# Computed values for zinc vacancies: defect formation energy, maximum shift of a host atom and outward shift of the neighbours

The table below gives the defect formation energy, maximum shift of a host atom and outward shift of the neighbours of 10 zinc vacancies, calculated with SevenNet-0 in SevenNet 0.13.0.

```
crystal	crystal structure	defect	defect formation energy (eV)	max. shift of a host atom (Å)	mean outward shift of neighbours (Å)
MgZnO2	P3m1	Zn vacancy (site 1 of 3), cell of 35 atoms	5.51	0.4	0.33
MgZn5O6	R3	Zn vacancy (site 3 of 3), cell of 23 atoms	5.49	0.3	0.29
MgZnSn2O6	R3	Zn vacancy, cell of 39 atoms	4.94	0.1	0.13
TiZnO3	R-3	Zn vacancy, cell of 39 atoms	4.64	0.1	0.11
Mg4ZnO5	R-3m	Zn vacancy, cell of 39 atoms	4.42	0.1	0.08
Zn4SO3	P-43m	Zn vacancy, cell of 31 atoms	3.45	0.5	0.15
MgZnSe2	P3m1	Zn vacancy, cell of 35 atoms	2.67	0.1	0.01
Zn2SeS	R3m	Zn vacancy (next to 3 S and 1 Se), cell of 27 atoms	2.65	0.1	0.00
ZnTe	wurtzite	Zn vacancy, +1% biaxial strain in the (0001) plane, cell of 35 atoms	1.61	0.2	-0.18
ZnSe	I-4m2	Zn vacancy, −1% biaxial strain in the (001) plane, cell of 31 atoms	0.87	0.2	-0.16
```

Of the crystals listed, the Zn vacancy in MgZnO2 has the highest defect formation energy (5.51 eV) and the Zn vacancy in ZnSe the lowest defect formation energy (0.87 eV). Where the defect formation energy is higher, the outward shift of the neighbours is generally larger too. The Zn vacancy in TiZnO3 is an exception: its defect formation energy is higher than that of the Zn vacancy in Zn4SO3 (4.64 eV against 3.45 eV), yet its outward shift of the neighbours is smaller (0.11 Å against 0.15 Å). The 6 crystals that contain oxygen have a mean defect formation energy of 4.74 eV, against 1.95 eV for the rest.

The defects considered carry no charge, and their energies assume that atoms are exchanged with the pure elements.